The table lists the Fermi velocity and density of states near the Fermi level of 10 crystals that contain copper, calculated with AM05 in Elk 10.4.9. Prior to these calculations, all structures were relaxed with PBE. No calculation is required for the mean atomic mass, which is fixed by the formula.

| crystal | mean Fermi velocity (×10⁵ m/s) | mean atomic mass (u) | DOS within 0.2 eV of the Fermi level (states/eV per atom) |
|---|---|---|---|
| AlCu2Rh (P4/mmm) | 6.3 | 64 | 0.3 |
| AlCu2Ag (P2/m) | 9.1 | 65 | 0.3 |
| AlInCu (half-Heusler) | 11.7 | 68 | 0.3 |
| CuSn (NiAs type) | 11.0 | 91 | 0.3 |
| CuAuSn2 (P-3m1) | 11.2 | 124 | 0.3 |
| AlCu (CsCl type) | 8.4 | 45 | 0.3 |
| AlInCu2 (P2/m) | 10.1 | 67 | 0.3 |
| Ga2Cu (P4/mmm) | 10.6 | 68 | 0.4 |
| TiCu (P4/nmm) | 3.6 | 56 | 0.6 |
| TiCu (R-3m) | 3.2 | 56 | 1.2 |

The mean atomic mass and the Fermi velocity largely increase together: the higher the Fermi velocity, the higher the mean atomic mass in most cases. Against this tendency, the mean atomic mass of AlInCu (68 u) is lower than that of CuSn (91 u), even though the Fermi velocity of AlInCu (11.7 ×10⁵ m/s) is higher than that of CuSn (11.0 ×10⁵ m/s). The Fermi velocity ranges from 3.2 ×10⁵ m/s for TiCu (R-3m) to 11.7 ×10⁵ m/s for AlInCu. A similar Fermi velocity does not imply a similar mean atomic mass, as seen for CuSn (11.0 ×10⁵ m/s, 91 u) and CuAuSn2 (11.2 ×10⁵ m/s, 124 u).